Crystals that contain lanthanum: Poisson's ratio, formation energy and Debye temperature

We calculated the Poisson's ratio, formation energy and Debye temperature for 7 crystals that contain lanthanum, using SevenNet-0 in SevenNet, and collected the results in the table that follows.

| crystal | Poisson's ratio | formation energy (eV/atom) | elastic Debye temperature (K) |
|---|---|---|---|
| LaGdY10 (Cm) | 0.433 | 0.0040 | 106 |
| LaNbGe3 (P6_3/mmc) | 0.365 | −0.6660 | 242 |
| Ca2LaRuO6 (C2/m) | 0.371 | −2.3882 | 365 |
| LaLu5Al2O12 (Cm) | 0.313 | −3.5055 | 385 |
| La2YAlO6 (P2_1) | 0.301 | −3.4285 | 401 |
| LaYAl2O6 (P-3m1) | 0.355 | −3.1813 | 461 |
| LaCuO3 (cubic perovskite) | 0.317 | −2.0216 | 473 |

If you run down the column, LaGdY10 has the highest formation energy at 0.0040 eV/atom, and LaLu5Al2O12 has the lowest at −3.5055 eV/atom. The formation energy and the Poisson's ratio go the same way on the whole, in that the higher the one, the higher the other, as a rule rather than without fail. Compare LaNbGe3 with Ca2LaRuO6. The formation energy is higher for LaNbGe3 (−0.6660 eV/atom against −2.3882 eV/atom), but the Poisson's ratio of LaNbGe3 is lower (0.365 against 0.371). Of the crystals here, 3 contain aluminium. Their mean formation energy is −3.3718 eV/atom, against −1.2679 eV/atom for the others.